Each row of the table is one of 18 films that contain ruthenium, and the columns give the work function and density of states near the Fermi level. These values were obtained by calculation with LDA in SIESTA. Before these calculations, the crystal structures had been relaxed with a different method, PBEsol.

```
crystal	crystal structure	film	work function (eV)	DOS within 0.2 eV of the Fermi level (states/eV per atom)
RuWO5(010)	Amm2	7.8 Å	5.589	0.21
IrRuSi4(11-20)	R-3m	3.8 Å	4.897	0.42
CoNi2RuSi8(100)	–	8 Å, Ru at the surface	5.072	0.45
TiTaRu2(100)	Pmma	8.8 Å	4.544	0.61
Sc3RuC4(100)	Immm	6.6 Å	2.995	0.71
CoRuSi2(001)	P2_1	4.6 Å	4.743	0.73
Al2CoRu(110)	P4/mmm	10.3 Å	4.886	0.86
Ti4NbRu5(101)	P4/m	5.6 Å	3.650	0.88
TaNbRu2(110)	P4/mmm	4.3 Å	4.255	0.98
Ru3W(0001)	P6_3/mmc	6.5 Å	4.925	1.07
IrRu(11-20)	R-3m	4.0 Å	4.689	1.15
AlCoRu(001)	Cmcm	8.5 Å	4.904	1.34
Co2Ru(100)	–	9 Å, Co at the surface	4.594	1.36
NiPtRu2(11-20)	P3m1	6.7 Å	4.756	1.47
Co3IrRu2(100)	–	9 Å, Ir at the surface	5.171	1.51
CoRh2Ru(001)	–	8 Å, Ru at the surface	5.268	1.56
CoRu(11-20)	R-3m	7.7 Å	4.495	1.62
CoNiRu(010)	Imm2	8.8 Å	5.116	1.64
```

If you look for a link between density of states near the Fermi level and work function here, you will not find a clear one. Start by finding the ends of the range. CoNiRu(010) has the highest density of states near the Fermi level in the table, 1.64 states/eV per atom, and RuWO5(010) has the lowest density of states near the Fermi level, 0.21 states/eV per atom. Group the crystals by whether they contain silicon. The 3 that do have a mean density of states near the Fermi level of 0.53 states/eV per atom, the others one of 1.13 states/eV per atom.